Elastic constant C33, elastic constant C12 and volume per atom across crystals of two elements

We calculated the elastic constant C33, elastic constant C12 and volume per atom of 16 crystals of two elements with EAM, using LAMMPS, and collected the results in the table below.

| crystal | structure | C33 (GPa) | C12 (GPa) | volume per atom (Å³) |
|---|---|---|---|---|
| Pd2Pt3 | R-3m | 357 | 232.7 | 14.808 |
| TaNi3 | I4/mmm | 277 | 208.2 | 11.854 |
| WMo8 | I4/mmm | 464 | 179.7 | 15.683 |
| Fe4Ni | I4/mmm | 224 | 172.9 | 11.444 |
| Ta5Mo3 | R32 | 286 | 151.8 | 17.348 |
| Ta4Ag | I4/mmm | 217 | 150.6 | 18.206 |
| NiPd | NiAs type | 206 | 136.7 | 13.213 |
| Co7Cu3 | P3m1 | 299 | 135.6 | 11.329 |
| Co3Pd2 | I4/mmm | 202 | 122.6 | 12.723 |
| CoCu | WC type | 268 | 120.5 | 11.488 |
| Ag3Pt | P6_3/mmc | 233 | 117.4 | 16.071 |
| Al5Co | R-3c | 139 | 105.3 | 14.598 |
| Ni5Au3 | I4/mmm | 152 | 90.8 | 13.316 |
| Ni3Pd | P4/mmm | 185 | 81.3 | 12.014 |
| CoNi8 | I4/mmm | 242 | 73.6 | 10.927 |
| CoCu5 | P4/mmm | 161 | 61.4 | 11.710 |

The elastic constant C33 mostly goes up with the elastic constant C12. Compare Co3Pd2 and CoNi8. The elastic constant C12 is 122.6 GPa for Co3Pd2 and 73.6 GPa for CoNi8, so Co3Pd2 has the higher elastic constant C12. Still, its elastic constant C33 of 202 GPa is lower than the 242 GPa of CoNi8. The elastic constant C12 is highest for Pd2Pt3 (232.7 GPa) and lowest for CoCu5 (61.4 GPa).